The 7 sulfur-doped crystals that contain arsenic in the table below were calculated with r2SCAN in VASP 6.6.1, and for each we give the change in volume per atom, substitution energy and distance to the site's neighbours.

| crystal | crystal structure | defect | change in volume (%) | substitution energy (eV) | mean distance to neighbours (Å) |
|---|---|---|---|---|---|
| B6AsP5 | Cm | S-doped, cell of 24 atoms | -0.1 | 1.91 | 2.0110 |
| MgSiAs2 | I-42d | S-doped, cell of 32 atoms | -0.4 | 0.30 | 2.4773 |
| Al3CuAs2Se2 | P-4m2 | S-doped, cell of 32 atoms | -0.7 | 0.63 | 2.4375 |
| B5As2P3 | Imm2 | S-doped, cell of 30 atoms | 0.0 | 2.04 | 2.0242 |
| In2SbAs | I-42d | S-doped, cell of 32 atoms | 0.4 | 0.11 | 2.6842 |
| In6SbAs5 | P3m1 | S-doped, cell of 36 atoms | 0.3 | -0.05 | 2.6947 |
| InAs | rock salt | S-doped, cell of 32 atoms | -0.4 | -1.38 | 2.8316 |

On the whole, the distance to the site's neighbours falls as the substitution energy rises. One exception is given by S-doped B5As2P3 and S-doped B6AsP5: the substitution energy is higher for S-doped B5As2P3 (2.04 eV) than for S-doped B6AsP5 (1.91 eV), while the distance to the site's neighbours is larger for S-doped B5As2P3 (2.0242 Å) than for S-doped B6AsP5 (2.0110 Å). Looking at the substitution energy, the largest value belongs to S-doped B5As2P3 (2.04 eV) and the smallest to S-doped InAs (-1.38 eV). All defects are neutral, and their energies refer to atoms exchanged with the pure elements.